# Distance to the site's neighbours and change in volume per atom computed for a set of point defects in crystals that contain titanium

Below are the calculated distance to the site's neighbours and change in volume per atom of 9 point defects in crystals that contain titanium. The calculations used PET-OMat-S as implemented in UPET 0.3.1.

| crystal | crystal structure | defect | mean distance to neighbours (Å) | change in volume (%) |
|---|---|---|---|---|
| Ti2Pt2SiGe | Pmn2_1 | Ga-doped, cell of 24 atoms | 2.6494 | 0.7 |
| TiNbSi4 | Pmma | 12.5% Ga | 2.7992 | 1.4 |
| Ti3GeC2 | P6_3/mmc | Zr-doped, cell of 48 atoms | 2.2734 | 1.2 |
| HfTiO4 | Pmn2_1 | N-doped, cell of 24 atoms | 2.0103 | 0.3 |
| Hf2Ti3N5 | Immm | 10% Se | 2.4888 | 7.3 |
| Rb2TiCl6 | Fm-3m | W-doped, cell of 36 atoms | 2.3838 | 0.0 |
| TiSi | Cmmm | Ni-doped, cell of 32 atoms | 2.7027 | -1.3 |
| TiAlCo2 | Heusler | Ni-doped, cell of 32 atoms | 2.5364 | 0.4 |
| TiTaNbAl9 | Fmm2 | Ga-doped, cell of 36 atoms | 2.8335 | 0.0 |

Within this set, there is no evident tendency linking change in volume per atom with distance to the site's neighbours. The mean distance to the site's neighbours is 2.7171 Å for the 3 crystals that contain silicon and 2.4210 Å for all other entries. Of all the entries, Ga-doped TiTaNbAl9 reaches the largest distance to the site's neighbours and N-doped HfTiO4 the smallest, with 2.8335 Å and 2.0103 Å respectively.